# Fermi velocity and volume per atom for crystals that contain tantalum, as calculated

The following table holds 15 crystals that contain tantalum. For each of them the Fermi velocity and volume per atom were calculated with LDA, and the program used was GPAW.

| crystal | mean Fermi velocity (×10⁵ m/s) | volume per atom (Å³) |
|---|---|---|
| TaO (rock salt) | 8.29 | 10.625 |
| TaMo2 (I4/mmm) | 7.99 | 15.651 |
| TaSi2 (I4/mmm) | 7.63 | 14.187 |
| ZrTaC2 (R-3m) | 7.21 | 11.487 |
| TaNbMo2 (Cmmm) | 6.60 | 15.930 |
| TaRe2 (I4/mmm) | 6.56 | 15.211 |
| Ta2Si (antifluorite) | 5.61 | 17.530 |
| TaS2 (R-3m) | 5.52 | 18.477 |
| TaRu (P4/mmm) | 5.20 | 15.139 |
| TiTaMo2 (Pmmm) | 4.89 | 15.468 |
| HfTaSi2 (P4/mmm) | 4.72 | 17.155 |
| TiTaN2 (P-6m2) | 3.96 | 9.681 |
| TaCo2Ru (P4/mmm) | 3.35 | 12.231 |
| TaN (wurtzite) | 3.30 | 12.482 |
| TaAg3 (Cu3Au type) | 2.08 | 16.626 |

The Fermi velocity is highest for TaO, at 8.29 ×10⁵ m/s, and lowest for TaAg3, at 2.08 ×10⁵ m/s. We find no clear connection between the volume per atom and the Fermi velocity of these crystals. With volumes per atom of 15.651 Å³ and 15.468 Å³, TaMo2 and TiTaMo2 are almost alike in this respect, yet the Fermi velocity is 7.99 ×10⁵ m/s for the one and 4.89 ×10⁵ m/s for the other.